The table lists the shear modulus, elastic constant C44, lattice parameter a and bulk modulus of 9 crystals of space group R3. All values were calculated with PET-OMAD-S+D3(BJ) in UPET 0.3.1.

```
crystal     shear modulus (GPa)  C44 (GPa)  a (Å)  bulk modulus (GPa)
Li2BiPO6                   44.0      18.94  5.021                  84
AlGa5As4P2                 39.1      32.31  6.754                  75
Li2VBiO6                   44.6      32.08  5.155                  80
Li2BiSbO6                  31.3      14.09  5.309                  79
Li2BiAsO6                  38.6      18.35  5.154                  82
Ru4Si3Ge                   97.5      89.90  6.580                 213
Al4GaInN6                  94.8      83.77  5.499                 188
Li2NbBiO6                  51.0      45.80  5.290                  78
YScCl6                      8.1       5.69  6.479                  15
```

In general, a higher elastic constant C44 goes with a higher shear modulus, with some exceptions. For AlGa5As4P2 and Li2BiPO6 the order is not as expected. AlGa5As4P2 has a higher elastic constant C44 (32.31 GPa against 18.94 GPa) and a lower shear modulus (39.1 GPa against 44.0 GPa). The 5 crystals that contain oxygen have a mean elastic constant C44 of 25.85 GPa. The others have a mean of 52.92 GPa. The elastic constant C44 decreases steadily down the group (Li2BiPO6 18.94 GPa, Li2BiAsO6 18.35 GPa, Li2BiSbO6 14.09 GPa). The highest elastic constant C44 in the table is that of Ru4Si3Ge, 89.90 GPa. The lowest is that of YScCl6, 5.69 GPa.